This table brings together 15 crystals that contain oxygen and their longitudinal speed of sound, band gap and elastic constant C11. The numbers come from PBE calculations run in the unnamed code.

```
crystal,longitudinal speed of sound (km/s),band gap (eV),C11 (GPa)
LaClO (P4/nmm),4.571,4.069,129.4
SnO2 (P4_2/mnm),6.545,0.680,209.6
ScAlCu2O4 (P-3m1),6.875,1.783,216.1
Ti2ZnGeO6 (R3),6.019,1.577,235.8
AlInO3 (cubic perovskite),6.814,0.000,262.1
ZnCdGe2O6 (R3),4.988,1.827,277.9
LuGaO3 (R3c),5.153,3.097,279.8
TiGeO3 (cubic perovskite),7.796,2.002,307.2
SrRuO3 (cubic perovskite),6.580,0.000,310.5
LuNbGe2O8 (I-4m2),6.792,2.896,316.0
MgZnGe2O6 (R3),6.895,2.752,327.2
KScTi2O6 (Fm-3m),8.840,1.151,333.8
Zn4SiGeSn2O12 (R3),6.974,1.476,341.8
LuAl3O6 (R3),7.351,4.885,366.6
MoO3 (ReO3 type),9.144,0.000,536.3
```

Looking down the elastic constant C11 column, the largest value belongs to MoO3 (536.3 GPa) and the smallest to LaClO (129.4 GPa). The longitudinal speed of sound and the elastic constant C11 mostly go up together in this table: a higher longitudinal speed of sound usually comes with a higher elastic constant C11. Not every crystal fits, though. ScAlCu2O4 has a higher longitudinal speed of sound than LuGaO3 (6.875 km/s against 5.153 km/s), yet a lower elastic constant C11 (216.1 GPa against 279.8 GPa). SnO2 is a further exception. Its longitudinal speed of sound is higher than that of ZnCdGe2O6 (6.545 km/s against 4.988 km/s), yet its elastic constant C11 is lower than that of ZnCdGe2O6 (209.6 GPa against 277.9 GPa).